Films with (11-20) faces that contain nitrogen: calculated electron affinity, minimum direct gap and ionisation energy

Calculations were carried out with GPAW 26.7.0 at the HSE06@PBE level for 15 films with (11-20) faces that contain nitrogen. The electron affinity, minimum direct gap and ionisation energy obtained are listed below. The geometries used were obtained from a preceding relaxation with PBEsol.

| crystal | crystal structure | film | electron affinity (eV) | minimum direct gap (eV) | ionisation energy (eV) |
|---|---|---|---|---|---|
| BN(11-20) | wurtzite | 12.7 Å | 2.09 | 5.770 | 7.526 |
| AlGa2N3(11-20) | P3m1 | 6.3 Å | 3.53 | 3.236 | 6.695 |
| Al2GaN3(11-20) | P3m1 | 7.8 Å | 3.15 | 3.343 | 6.462 |
| Ga3AlN4(11-20) | P3m1 | 4.7 Å | 3.70 | 2.674 | 6.375 |
| Al2GaInN4(11-20) | P3m1 | 6.5 Å | 3.80 | 2.512 | 6.310 |
| GaAl3N4(11-20) | P3m1 | 4.7 Å | 3.23 | 3.044 | 6.276 |
| GaBN2(11-20) | R3m | 5.8 Å | 2.89 | 3.602 | 6.173 |
| GaInN2(11-20) | P3m1 | 8.4 Å | 4.45 | 1.678 | 6.130 |
| InN(11-20) | – | 7 Å, In at the surface | 4.92 | 1.181 | 5.974 |
| AlIn3N4(11-20) | P3m1 | 5.1 Å | 4.53 | 1.411 | 5.945 |
| B2PN(11-20) | P3m1 | 7.2 Å | 3.40 | 1.983 | 5.233 |
| B10As2P3N5(11-20) | – | 7 Å, As at the surface | 4.11 | 1.797 | 5.227 |
| NaSnN(11-20) | P6_3mc | 8.3 Å | 2.74 | 1.201 | 3.945 |
| Ca2BrN(11-20) | R-3m | 7.3 Å | 1.61 | 2.160 | 3.740 |
| BaSrNF(11-20) | R3m | 7.7 Å | 1.33 | 1.536 | 2.828 |

Among the crystals listed, the ionisation energy is highest for BN(11-20), at 7.526 eV, and lowest for BaSrNF(11-20), at 2.828 eV. A higher ionisation energy is, in most cases, accompanied by a larger minimum direct gap. Not every pair fits. For InN(11-20) the ionisation energy is 5.974 eV and the minimum direct gap is 1.181 eV. For Ca2BrN(11-20) they are 3.740 eV and 2.160 eV. The minimum direct gap of InN(11-20) is smaller, although its ionisation energy is higher.